Minimum direct gaps across a set of crystals that contain oxygen

We calculated the minimum direct gaps of 10 crystals that contain oxygen with PBEsol0, running the calculations in VASP. The table gathers the results. The geometry of each crystal comes from an earlier relaxation with PBE, a separate method. Unlike the other values, the mean atomic mass is simply worked out from the formula of each crystal.

| crystal | structure | mean atomic mass (u) | minimum direct gap (eV) |
|---|---|---|---|
| KNbO3 | Amm2 | 36 | 5.1 |
| ZrHfO4 | P2_1/m | 56 | 6.7 |
| Si2SnCO8 | C2 | 26 | 5.4 |
| MgHfO3 | P4mm | 50 | 4.6 |
| PbSbAsO6 | P312 | 56 | 4.3 |
| ZrO2 | Pbcn | 41 | 6.6 |
| Ba2HfTiO6 | Fm-3m | 60 | 4.5 |
| TiO2 | Pbca | 27 | 4.5 |
| MgSnO3 | cubic perovskite | 38 | 4.1 |
| TiO2 | C2/m | 27 | 5.2 |

For minimum direct gap and mean atomic mass, this table shows no clear relation. ZrHfO4 and ZrO2 have nearly the same minimum direct gap, 6.7 eV and 6.6 eV, but clearly different mean atomic mass: 56 u against 41 u. Start by finding the ends of the range. ZrHfO4 has the largest minimum direct gap in the table, 6.7 eV, and MgSnO3 has the smallest minimum direct gap, 4.1 eV.